# Point defects in crystals that contain aluminium: gap between filled and empty levels and maximum atomic spin moment

Values of gap between filled and empty levels and maximum atomic spin moment are given for 13 point defects in crystals that contain aluminium. All were obtained from HSE06 calculations performed with the unnamed plane-wave code. Structural relaxation preceded these calculations and was performed with PBE.

```
crystal     crystal structure                                               defect  gap between filled and empty levels (eV)  max. spin moment of an atom (μB)
Zn2Al3InO8                 Cm                           Cu-doped, cell of 28 atoms                                     2.567                              0.77
Al2GaInO6                  Cm           Al vacancy (6-fold site), cell of 29 atoms                                     1.361                              0.69
AlGaIn4N6                  Cm           In vacancy (site 1 of 4), cell of 35 atoms                                     0.595                              0.62
AlIn3P3N                 Amm2           In vacancy (next to 1 N), cell of 31 atoms                                     0.219                              0.55
Al4Bi2O9                 Pbam           Al vacancy (6-fold site), cell of 29 atoms                                     0.000                              0.55
Al3GaO6                    R3           Al vacancy (site 3 of 3), cell of 69 atoms                                     0.370                              0.53
Ba2TaAlO6              P4/mmm                         Ba vacancy, cell of 39 atoms                                     0.000                              0.30
Al2Ga3InN6              P-4m2                           Hg-doped, cell of 48 atoms                                     0.000                              0.21
AlGa3O6                    Cm                           Pb-doped, cell of 30 atoms                                     0.668                              0.21
ScAlMgO4                  R3m                           Pb-doped, cell of 28 atoms                                     0.533                              0.19
AlIn3P4                 P-43m                   In-on-P antisite, cell of 32 atoms                                     0.230                              0.14
ScAlN2                 Pmn2_1  N vacancy (next to 3 Al and 1 Sc), cell of 31 atoms                                     0.724                              0.11
Mg3AlGaO6                 R3m                           Cl-doped, cell of 44 atoms                                     0.602                              0.07
```

In this table the gap between filled and empty levels and the maximum atomic spin moment show no clear relation. The In vacancy in AlGaIn4N6 and Cl-doped Mg3AlGaO6 differ little in gap between filled and empty levels, 0.595 eV compared with 0.602 eV, but considerably in maximum atomic spin moment, 0.62 μB compared with 0.07 μB.